**Calculated Debye temperature, longitudinal speed of sound and volume per atom of crystals that contain germanium**

This table collects calculated Debye temperature, longitudinal speed of sound and volume per atom for 9 crystals that contain germanium, obtained with MACE-MPA-0 as implemented in MACE.

| crystal | elastic Debye temperature (K) | longitudinal speed of sound (km/s) | volume per atom (Å³) |
|---|---|---|---|
| GeSn2Pb3 (Cm) | 110 | 2.448 | 36.71 |
| Ge7Sn2C3 (P3m1) | 210 | 3.672 | 19.27 |
| Si5GePb2 (Cm) | 199 | 3.709 | 25.28 |
| CdCuGeO4 (Pmc2_1) | 358 | 4.921 | 11.53 |
| Ru8SiGe7 (R3) | 415 | 5.492 | 14.46 |
| ZrCoGe2 (P4/nmm) | 420 | 5.588 | 16.22 |
| Lu2Ge2O7 (Fd-3m) | 554 | 6.575 | 11.00 |
| Si10GeC (Cm) | 501 | 7.096 | 18.87 |
| SiGe2SnO8 (C2/c) | 719 | 8.096 | 9.94 |

Crystals with a higher Debye temperature mostly have a higher longitudinal speed of sound as well. For Ge7Sn2C3 and Si5GePb2, the tendency is reversed. Although Ge7Sn2C3 has the higher Debye temperature (210 K against 199 K), its longitudinal speed of sound of 3.672 km/s is lower than that of Si5GePb2, 3.709 km/s. Split by whether they contain oxygen, the crystals give mean values of Debye temperature of 544 K for the 3 that do and 309 K for those that do not.